**Point defects in crystals that contain aluminium: density of states near the Fermi level, change in volume per atom and substitution energy**

This brief covers 12 point defects in crystals that contain aluminium. The density of states near the Fermi level, change in volume per atom and substitution energy in the table come from my PBEsol calculations in GPAW.

```
crystal     crystal structure                                                               defect  DOS within 0.4 eV of the Fermi level (states/eV per atom)  change in volume (%)  substitution energy (eV)
MgAlB4                   Immm                                           Hg-doped, cell of 24 atoms                                                       0.17                 4.839                     3.269
Al2Cu                  I4/mcm                                           Ag-doped, cell of 24 atoms                                                       0.35                 2.429                     0.682
Al5Cu                   P-3m1                                           Au-doped, cell of 24 atoms                                                       0.40                 1.587                    -0.459
Li2AlGa2Ge                 Cm                                           Cd-doped, cell of 24 atoms                                                       0.29                 1.545                     0.482
MgAl2                I4_1/amd  In-doped, +1.5% biaxial strain in the (001) plane, cell of 24 atoms                                                       0.41                 1.430                     0.285
SrAl2Si2                P-3m1                                           Cd-doped, cell of 30 atoms                                                       0.18                 0.952                     0.591
TiAl3                  I4/mmm                                           Hg-doped, cell of 36 atoms                                                       0.48                 0.894                     0.801
TiAl4Ag2Mo             P4/mmm                                           Ta-doped, cell of 32 atoms                                                       0.67                 0.882                     0.387
Al3NiCu                 P-3m1                                           Li-doped, cell of 30 atoms                                                       0.21                 0.491                     0.763
BaAl4                  I4/mmm                                           Rb-doped, cell of 25 atoms                                                       0.28                 0.173                     1.763
V2AlC                P6_3/mmc                                           Ga-doped, cell of 32 atoms                                                       0.55                -0.066                    -0.057
AlMoB                    Cmcm                                           Zn-doped, cell of 30 atoms                                                       0.22                -0.217                     0.358
```

The density of states near the Fermi level does not follow the change in volume per atom in any clear way here. For change in volume per atom, the range runs from -0.217 % for Zn-doped AlMoB up to 4.839 % for Hg-doped MgAlB4.

The defects are neutral, and their energies are for atoms exchanged with the pure elements.